## Calculated minimum direct gaps for crystals of space group I4/mmm

The minimum direct gaps of 8 crystals of space group I4/mmm were calculated with HSE06@PBE, using GPAW 26.7.0, and are given in the table. Relaxation of the structures was done earlier, with PBE. Mean atomic mass is not a calculated result. It follows from the formula.

```
crystal	mean atomic mass (u)	minimum direct gap (eV)
SiO2	20	7.06
SrLi2Nb2O7	33	3.94
Nb2O5	38	2.90
Li2Nb2PbO7	43	4.14
Sr2HfO4	60	5.55
Ba2ZrO4	61	5.13
CdPb2F6	71	5.67
SrPb2Cl6	79	3.27
```

Of all entries, SiO2 has the largest minimum direct gap, 7.06 eV, and Nb2O5 the smallest minimum direct gap, 2.90 eV. Sorting by mean atomic mass gives no clear trend in minimum direct gap. The 3 crystals that contain niobium have a mean minimum direct gap of 3.66 eV, the rest 5.34 eV.